Calculated band gaps of crystals of space group Amm2 that contain oxygen

This section reports the band gaps of 8 crystals of space group Amm2 that contain oxygen. The values were computed at the PBE level using VASP. The crystal structures had been relaxed with PBEsol before these calculations. The mean atomic mass requires no calculation of the crystal. It is fixed by the composition.

```
crystal,mean atomic mass (u),band gap (eV)
Sr2HfTiO6,49.8,2.7
Li12Au4SO11,38.5,1.5
NbGe2SbO6,45.6,1.7
NbPb2SbO6,72.5,1.9
Ta3NbO10,56.8,2.7
ZrHf2TaO8,63.1,0.0
HfGe3O8,43.7,1.9
NbSn2SbO6,54.8,1.2
```

The band gap does not follow the mean atomic mass in any evident way. Down the group, the band gap does not change in one direction: NbGe2SbO6 1.7 eV, NbSn2SbO6 1.2 eV, NbPb2SbO6 1.9 eV.